**Results for films that contain silicon: electron affinity, ionisation energy and minimum direct gap**

Listed below are the electron affinity, ionisation energy and minimum direct gap of 13 films that contain silicon, as calculated with HSE06@PBE in GPAW. Before these calculations, all structures were relaxed with PBEsol.

| crystal | crystal structure | film | electron affinity (eV) | ionisation energy (eV) | minimum direct gap (eV) |
|---|---|---|---|---|---|
| SiO2(0001) | P3_221 | 7.3 Å | 4.337 | 9.9 | 5.582 |
| LaTaSi2O8(100) | I-4m2 | 3.4 Å | 4.164 | 7.9 | 3.813 |
| ZnSiN2(11-20) | P3m1 | 9.1 Å | 3.606 | 6.1 | 2.542 |
| Si5Ge(010) | Imm2 | 17.4 Å, H-capped | 3.467 | 4.9 | 1.419 |
| Si2Ge(010) | Imma | 17.5 Å, H-capped | 3.453 | 4.7 | 1.331 |
| Si5S2O8(100) | – | 10 Å, S at the surface | 3.336 | 5.0 | 2.681 |
| Si2Ge3Sn(010) | Imm2 | 12.1 Å, H-capped | 3.307 | 4.5 | 1.167 |
| Si3Sn(11-20) | R3m | 8.1 Å, H-capped | 3.237 | 5.0 | 1.757 |
| Si3Ge(11-20) | R3m | 7.8 Å, H-capped | 3.197 | 5.0 | 1.823 |
| SiC(110) | zinc blende | 13.9 Å, H-capped | 3.072 | 5.7 | 2.676 |
| HfSiO4(110) | I4_1/amd | 11.6 Å | 2.802 | 9.2 | 6.390 |
| ZrSiN2F2(010) | – | 7 Å, F at the surface | 2.665 | 6.7 | 4.069 |
| GeSiC2(11-20) | R3m | 6.3 Å, H-capped | 1.970 | 5.5 | 3.498 |

Crystals with a higher ionisation energy mostly have a larger minimum direct gap as well. An exception: ZnSiN2(11-20) has an ionisation energy of 6.1 eV and Si5S2O8(100) one of 5.0 eV, so the ionisation energy of ZnSiN2(11-20) is higher. Even so, the minimum direct gap of ZnSiN2(11-20) (2.542 eV) is smaller than that of Si5S2O8(100) (2.681 eV). Splitting the table helps here: the 4 crystals that contain oxygen have an average minimum direct gap of 4.617 eV, the other crystals one of 2.254 eV. The minimum direct gap is largest for HfSiO4(110) (6.390 eV) and smallest for Si2Ge3Sn(010) (1.167 eV).